## Crystals that contain indium compared by band gaps

For 8 crystals that contain indium, we calculated the band gaps with WC in GPAW, and the results are listed in the table. Keep in mind that the structures were not relaxed with the same method: the relaxation was done with r2SCAN. One column is not a result of the calculations at all: the mean atomic mass is given by the formula.

```
crystal       structure  band gap (eV)  mean atomic mass (u)
In2Cu3Bi           Amm2           0.00                 104.9
In2H2C            I-4m2           0.57                  48.7
Y2AlIn3N6          Amm2           0.48                  52.8
InGeSnSb3Te8         Pm           0.00                 120.9
AlInO3             C2/m           2.14                  38.0
Al5InAs6             Pm           1.20                  58.3
GaIn3As3P          Pmm2           0.00                  83.7
In2CuAg            Pmm2           0.00                 100.3
```

As a rule, the crystals with a higher mean atomic mass have a smaller band gap, though the rule is not strict. The tendency does not hold everywhere. Take Al5InAs6 and In2H2C: Al5InAs6 has the higher mean atomic mass, 58.3 u against 48.7 u, but its band gap of 1.20 eV is larger than the 0.57 eV of In2H2C. The 3 crystals that contain aluminium have a mean band gap of 1.27 eV. For the others the mean is 0.11 eV.

With WC, calculated band gaps usually come out smaller than measured ones.